Ionisation energy, mean nearest-neighbour distance and electron affinity for a set of films that contain zinc

We ran PBE calculations in GPAW for 14 films that contain zinc and report their ionisation energy, mean nearest-neighbour distance and electron affinity in the following table.

| crystal | crystal structure | film | ionisation energy (eV) | mean nearest-neighbour distance (Å) | electron affinity (eV) |
|---|---|---|---|---|---|
| ZnWO4(001) | P2/c | 10.0 Å | 7.744 | 1.8295 | 4.493 |
| ZnGeN2(11-20) | R3m | 8.1 Å | 5.469 | 1.8730 | 5.069 |
| Zn3NiO4(10-10) | – | 11 Å, Ni at the surface | 5.451 | 1.9389 | 5.371 |
| MgZnF4(100) | P-42_1m | 7.1 Å | 8.832 | 1.9774 | 4.263 |
| ZnCdO2(11-20) | P3m1 | 6.9 Å | 5.811 | 1.9871 | 4.881 |
| ZnCl2(110) | I-42d | 10.3 Å | 7.706 | 2.2422 | 4.085 |
| Zn3Se2S(110) | – | 12 Å, S at the surface | 5.744 | 2.3900 | 4.146 |
| ZnGeAs2(110) | I-42d | 4.1 Å | 5.368 | 2.3949 | 4.358 |
| ZnCd2SeS2(11-20) | P3m1 | 4.1 Å | 5.975 | 2.4017 | 3.793 |
| ZnSnAsP(010) | Cc | 12.3 Å | 5.001 | 2.4466 | 4.438 |
| ZnCdSe2(11-20) | R3m | 4.2 Å | 5.819 | 2.4543 | 3.729 |
| ZnAs(010) | Pbca | 11.0 Å | 4.731 | 2.4754 | 3.969 |
| SrZn2As2(11-20) | P-3m1 | 8.5 Å | 3.887 | 2.6247 | 3.106 |
| Ba3Zn2As4(010) | C2/m | 4.5 Å | 2.685 | 2.6890 | 2.276 |

The electron affinity ranges from 2.276 eV for Ba3Zn2As4(010) to 5.371 eV for Zn3NiO4(10-10). In most cases, the crystal with the larger electron affinity has the smaller mean nearest-neighbour distance.

Against the tendency, the mean nearest-neighbour distance of ZnSnAsP(010) is larger than that of ZnCl2(110) (2.4466 Å against 2.2422 Å), even though ZnSnAsP(010) has the larger electron affinity (4.438 eV against 4.085 eV). Likewise, Zn3NiO4(10-10) has a larger electron affinity than ZnWO4(001), at 5.371 eV compared with 4.493 eV, and still its mean nearest-neighbour distance is larger, with 1.9389 Å for Zn3NiO4(10-10) against 1.8295 Å for ZnWO4(001).